Results for crystals that contain gallium: density and band gap

The table lists the density and band gap of 16 crystals that contain gallium, calculated with r2SCAN in the unnamed code.

```json
[
  {"crystal": "Ga3InP4 (Amm2)", "density (g/cm³)": 4.30, "band gap (eV)": 1.48},
  {"crystal": "Na2GaCd (P6_3/mmc)", "density (g/cm³)": 3.81, "band gap (eV)": 0.00},
  {"crystal": "Ga3BAs4 (P-43m)", "density (g/cm³)": 5.33, "band gap (eV)": 0.80},
  {"crystal": "GaSi2 (cubic Laves)", "density (g/cm³)": 4.33, "band gap (eV)": 0.00},
  {"crystal": "Ga3InP4 (P-4m2)", "density (g/cm³)": 4.31, "band gap (eV)": 1.73},
  {"crystal": "AlGa2N3 (I4/mmm)", "density (g/cm³)": 6.40, "band gap (eV)": 1.95},
  {"crystal": "GaInN2 (Cm)", "density (g/cm³)": 6.59, "band gap (eV)": 0.81},
  {"crystal": "GaCd (rock salt)", "density (g/cm³)": 6.67, "band gap (eV)": 0.00},
  {"crystal": "Ga4AsP3 (P3m1)", "density (g/cm³)": 4.45, "band gap (eV)": 1.40},
  {"crystal": "Ga4SbAs3 (I-42m)", "density (g/cm³)": 5.37, "band gap (eV)": 0.64},
  {"crystal": "ZnGaAs2 (I-42d)", "density (g/cm³)": 5.27, "band gap (eV)": 0.00},
  {"crystal": "Ga2AsP (P-4m2)", "density (g/cm³)": 4.75, "band gap (eV)": 1.56},
  {"crystal": "Ga3AlAs4 (Cm)", "density (g/cm³)": 4.88, "band gap (eV)": 1.22},
  {"crystal": "Ga2O3 (P-3m1)", "density (g/cm³)": 5.87, "band gap (eV)": 3.12},
  {"crystal": "GaSb3 (Cu3Au type)", "density (g/cm³)": 6.97, "band gap (eV)": 0.00},
  {"crystal": "Ga2O3 (corundum)", "density (g/cm³)": 6.46, "band gap (eV)": 3.55}
]
```

The band gap does not follow the density in any clear way. For AlGa2N3 and Ga2O3 (corundum) the density nearly matches (6.40 g/cm³, 6.46 g/cm³), while the band gap clearly does not (1.95 eV, 3.55 eV).